## Summary of mean nearest-neighbour distance and layer spacing in sheets that contain germanium

Below are mean nearest-neighbour distance and layer spacing of 16 sheets that contain germanium, all computed with MACE-MPA-0+D3(BJ) using MACE 0.3.16.

<table>
<tr><th>crystal</th><th>form</th><th>mean nearest-neighbour distance (Å)</th><th>layer spacing (Å)</th></tr>
<tr><td>Hg2GeO4</td><td>2 layers</td><td>1.8574</td><td>3.0386</td></tr>
<tr><td>Ge3Sb2O9</td><td>2 layers</td><td>1.7922</td><td>4.8502</td></tr>
<tr><td>Zn2GeP2Cl2</td><td>2 layers</td><td>2.3119</td><td>5.3898</td></tr>
<tr><td>GeSnSe4</td><td>2 layers</td><td>2.6054</td><td>5.8706</td></tr>
<tr><td>Ge2CO2</td><td>3 layers</td><td>1.8622</td><td>6.2586</td></tr>
<tr><td>SiGe5P6</td><td>2 layers</td><td>2.3346</td><td>6.3578</td></tr>
<tr><td>SiGeP2</td><td>3 layers</td><td>2.2975</td><td>6.4312</td></tr>
<tr><td>GePbAs2</td><td>2 layers</td><td>2.5927</td><td>6.5719</td></tr>
<tr><td>Cr2SiGeTe6</td><td>2 layers</td><td>2.5561</td><td>6.7871</td></tr>
<tr><td>CdGeI4</td><td>3 layers</td><td>2.9949</td><td>6.8725</td></tr>
<tr><td>InGeTe3</td><td>2 layers</td><td>2.6397</td><td>6.9201</td></tr>
<tr><td>NaGeI3</td><td>2 layers</td><td>2.8134</td><td>7.2134</td></tr>
<tr><td>Y2GeI2</td><td>2 layers</td><td>2.9839</td><td>10.2467</td></tr>
<tr><td>LaYGeI2</td><td>2 layers</td><td>3.0675</td><td>10.4681</td></tr>
<tr><td>GaGeTe</td><td>2 layers</td><td>2.5137</td><td>11.6970</td></tr>
<tr><td>GeSnBi4Te8</td><td>2 layers</td><td>3.0255</td><td>14.0006</td></tr>
</table>

Values of layer spacing run from 3.0386 Å (Hg2GeO4) up to 14.0006 Å (GeSnBi4Te8). Where the layer spacing is larger, the mean nearest-neighbour distance is usually larger too. Compared with CdGeI4, GaGeTe has a larger layer spacing (11.6970 Å, 6.8725 Å) and still a smaller mean nearest-neighbour distance (2.5137 Å, 2.9949 Å). Likewise, SiGeP2 has a larger layer spacing than GeSnSe4 (6.4312 Å versus 5.8706 Å) but a smaller mean nearest-neighbour distance (2.2975 Å versus 2.6054 Å). The 3 crystals that contain oxygen have a mean layer spacing of 4.7158 Å, the others one of 8.0636 Å.